Computed change in volume per atom and maximum gap near the Fermi level for point defects in crystals that contain arsenic

This table holds change in volume per atom and maximum gap near the Fermi level for 6 point defects in crystals that contain arsenic. The calculations used r2SCAN as implemented in the unnamed plane-wave code.

| crystal | crystal structure | defect | change in volume (%) | max. gap near the Fermi level (eV) |
|---|---|---|---|---|
| Ti4Co4SbAs3 | P-43m | Sc-doped, cell of 24 atoms | 1.4 | 1.2 |
| AlIn2As3 | P3m1 | Se-doped, cell of 48 atoms | 0.9 | 0.5 |
| Ga6Sb2AsP3 | C2 | Cd-doped, cell of 36 atoms | 0.9 | 0.6 |
| In7As4P3 | R3 | Si-doped, cell of 28 atoms | 0.5 | 0.4 |
| BaZnAsF | P4/nmm | 25% Te | 4.2 | 0.3 |
| Zn2CuAs2O8 | P-1 | 6.25% N | 0.5 | 1.1 |

In maximum gap near the Fermi level, BaZnAsF with 25% Te sits at the bottom with 0.3 eV. Sc-doped Ti4Co4SbAs3 sits at the top with 1.2 eV. There is no clear trend between change in volume per atom and maximum gap near the Fermi level among these crystals.